# Computed minimum optical phonon frequency, maximum zone-centre phonon frequency without LO shift, formation energy and volume per atom for crystals that contain niobium

Calculated minimum optical phonon frequency, maximum zone-centre phonon frequency without LO shift, formation energy and volume per atom for 13 crystals that contain niobium follow. Method: LDA, program: unnamed code.

```
crystal             min. optical phonon at Γ (cm⁻¹)  max. phonon at Γ, no LO shift (cm⁻¹)  formation energy (eV/atom)  volume per atom (Å³)
TiNbN2 (C2/m)                                  67.2                                 616.7                      -1.773                   9.7
Sr2TiNbO6 (P4/mmm)                            -93.5                                 778.8                      -3.397                  12.1
NbPtSe2S2 (P2/m)                             -151.9                                 318.0                      -0.591                  19.9
NbTe (NiAs type)                              132.3                                 215.7                      -0.202                  20.5
TaNbN2 (Imm2)                                 239.7                                 602.1                      -1.539                  10.5
Li2TaNbO6 (P4/mmm)                           -241.1                                 930.2                      -2.769                  11.9
NbSbO4 (Cmmm)                                -210.9                                 678.3                      -2.234                  13.0
YNbSiGeSe8 (I-4m2)                            -52.9                                 478.4                      -0.598                  24.6
YNbCd2O6 (Fm-3m)                             -328.5                                 914.1                      -2.130                  13.6
NbPt3 (Cu3Au type)                            109.2                                 174.2                      -0.546                  15.1
NbN (WC type)                                 535.0                                 560.5                      -1.532                  10.5
Ta2NbN3 (R32)                                 224.5                                 593.6                      -1.541                  10.4
NbSe (NiAs type)                              141.7                                 247.9                      -0.705                  17.0
```

In most pairs of crystals, the one with the higher maximum zone-centre phonon frequency without LO shift has the lower formation energy. The tendency does not hold for NbPtSe2S2 and NbSe. Despite a higher maximum zone-centre phonon frequency without LO shift (318.0 cm⁻¹ against 247.9 cm⁻¹), NbPtSe2S2 has a higher formation energy, -0.591 eV/atom against -0.705 eV/atom. NbTe has the highest formation energy, -0.202 eV/atom. Sr2TiNbO6 has the lowest, -3.397 eV/atom.

Negative entries in the phonon table stand for imaginary frequencies. Where one appears, the structure is not stable in this form. These calculations do not show whether every one of these crystals can be made. Some exist only on paper.